## Values of volume per atom and formation energy for crystals that contain tantalum

Each row holds one of 13 crystals that contain tantalum. The columns give volume per atom and formation energy. The values come from calculations with LDA in VASP.

| crystal | structure | volume per atom (Å³) | formation energy (eV/atom) |
|---|---|---|---|
| Na2TaVO6 | R3 | 10.8 | -2.7544 |
| TaCu5 | R-3c | 12.1 | 0.1537 |
| TiTaSi4 | Amm2 | 14.1 | -0.5170 |
| Ti2Ta2P3N | I4/mmm | 14.2 | -0.8981 |
| TaNbSi4 | F222 | 14.2 | -0.5692 |
| Ti2TaMoSi4 | Pmm2 | 14.5 | -0.4494 |
| Rb3TaO8 | I-42m | 15.4 | -1.7666 |
| TaRhW2 | P4/mmm | 15.5 | 0.0273 |
| Zr3TaSi4 | Pm | 16.4 | -0.8791 |
| Ta2CdMo | Heusler | 17.0 | 0.2727 |
| Ta3Sn | Pm-3n | 17.9 | -0.0825 |
| Ti2TaNbSe8 | C2/m | 20.5 | -0.8684 |
| TaPbSeS | P31m | 21.9 | -0.8685 |

Of the crystals in the table, Ta2CdMo has the highest formation energy, at 0.2727 eV/atom. The lowest formation energy belongs to Na2TaVO6, at -2.7544 eV/atom. No clear link between the volume per atom and the formation energy appears in these data. For Rb3TaO8 the volume per atom is 15.4 Å³, close to the 15.5 Å³ of TaRhW2. The formation energy of Rb3TaO8, -1.7666 eV/atom, differs clearly from the 0.0273 eV/atom of TaRhW2.